The minimum direct gap and effective electron mass of 16 crystals that contain selenium were calculated with r2SCAN in GPAW and are gathered in the table that follows.

| crystal | structure | minimum direct gap (eV) | electron mass (mₑ) |
|---|---|---|---|
| MgCd2Se2S | P3m1 | 1.36 | 0.23 |
| MgZnSe2 | R-3m | 1.20 | 0.24 |
| Al4Cu2AsPSe4 | C222 | 1.22 | 0.26 |
| Zn3CdSeS3 | Amm2 | 1.59 | 0.17 |
| RbAuSe | Cmcm | 2.39 | 0.41 |
| ZnCdHgSe3 | P3m1 | 0.43 | 0.05 |
| Cd3Se2S | Cmc2_1 | 1.24 | 0.11 |
| ZnCd2HgSe4 | P3m1 | 0.59 | 0.07 |
| K5AgSe3 | P-62m | 1.52 | 0.30 |
| ZnInAsSe | R3m | 0.63 | 0.06 |
| GaCuSeS | Pmm2 | 0.50 | 0.11 |
| ZnPb3SeS3 | Pm | 1.76 | 0.62 |
| VCu3SeS3 | R3m | 1.46 | 1.75 |
| Ag2Se | Pn-3m | 1.71 | 0.28 |
| Mg6Te4SeS | P3 | 2.65 | 0.23 |
| Cd4Hg2Te4SeS | C2 | 0.51 | 0.05 |

- At 2.65 eV, the minimum direct gap of Mg6Te4SeS is the largest listed, whereas that of ZnCdHgSe3, at 0.43 eV, is the smallest.
- Crystals with a larger effective electron mass tend to have a larger minimum direct gap as well, though the trend is not strict.
- Among the crystals that break the pattern are VCu3SeS3 and Mg6Te4SeS, where a larger effective electron mass for VCu3SeS3 (1.75 mₑ against 0.23 mₑ) goes with a smaller minimum direct gap (1.46 eV against 2.65 eV).